The table below lists the elastic constant C44, elastic constant C33 and bulk modulus of 11 crystals of space group R3m, all calculated with Stillinger-Weber in LAMMPS.

```
crystal       C44 (GPa)  C33 (GPa)  bulk modulus (GPa)
Hg5Te4Se          13.57         68                44.0
ZnCd4Te5          17.21         74                45.1
Zn2Cd3Te5         16.88         74                47.5
Cd3HgTe3Se        18.25         77                45.0
Cd5Te4Se          19.69         78                44.6
Hg5TeSe2S2        17.35         87                53.9
Cd2Hg5Se7         19.67         87                52.2
ZnCdSe2           24.53         96                60.2
Zn5Te4Se          22.63         98                61.0
Zn2Cd2TeSe2S      28.82        112                67.2
Zn4HgS5           21.06        122                80.0
```

A higher elastic constant C33 tends to go with a higher elastic constant C44 in this table. The comparison of Zn4HgS5 with ZnCdSe2 goes against the trend. With 122 GPa to 96 GPa, Zn4HgS5 has the higher elastic constant C33, but with 21.06 GPa to 24.53 GPa, its elastic constant C44 is the lower of the two. Among the 6 crystals that contain zinc, the mean elastic constant C44 comes to 21.86 GPa, whereas the other crystals average 17.71 GPa. No crystal in the table has an elastic constant C44 above that of Zn2Cd2TeSe2S, which comes to 28.82 GPa, and none falls below that of Hg5Te4Se, at 13.57 GPa.